Table contents: formation energy and mean nearest-neighbour distance of 15 crystals of space group I4mm that contain oxygen, from MACE-MPA-0+D3(BJ) calculations performed with MACE. The mean atomic mass is not a calculated quantity. It follows directly from the chemical formula.

| crystal | mean atomic mass (u) | formation energy (eV/atom) | mean nearest-neighbour distance (Å) |
|---|---|---|---|
| CaYGaO4 | 37.53 | -2.96 | 2.03 |
| ZrTiPb2O6 | 64.95 | -2.57 | 2.06 |
| ZrHfTi2Pb4O12 | 69.31 | -2.60 | 2.08 |
| YGaPbO4 | 61.40 | -2.34 | 2.08 |
| Sr2CaTi2O7 | 35.25 | -3.33 | 2.08 |
| MgSn3O4 | 55.55 | -1.71 | 2.09 |
| TiSnPb2O6 | 67.70 | -2.06 | 2.09 |
| ZnSn3O4 | 60.69 | -1.39 | 2.09 |
| Hf2TiSnPb4O12 | 77.22 | -2.43 | 2.10 |
| Zr2TiSnPb4O12 | 68.49 | -2.34 | 2.11 |
| Na2TlAgO2 | 65.04 | -0.94 | 2.16 |
| Y2BiSb3Br2O8 | 64.99 | -2.26 | 2.33 |
| ScBiSeO2 | 72.98 | -2.10 | 2.36 |
| ScBiTeO2 | 82.71 | -1.99 | 2.39 |
| LaY3I4O4 | 81.44 | -3.04 | 2.63 |

LaY3I4O4 has the largest mean nearest-neighbour distance in the table (2.63 Å), and CaYGaO4 has the smallest mean nearest-neighbour distance (2.03 Å). In most cases the mean nearest-neighbour distance is larger where the mean atomic mass is higher. ZrHfTi2Pb4O12 deviates from this trend: its mean atomic mass (69.31 u) exceeds that of Y2BiSb3Br2O8 (64.99 u), yet its mean nearest-neighbour distance (2.08 Å) is smaller than that of Y2BiSb3Br2O8 (2.33 Å).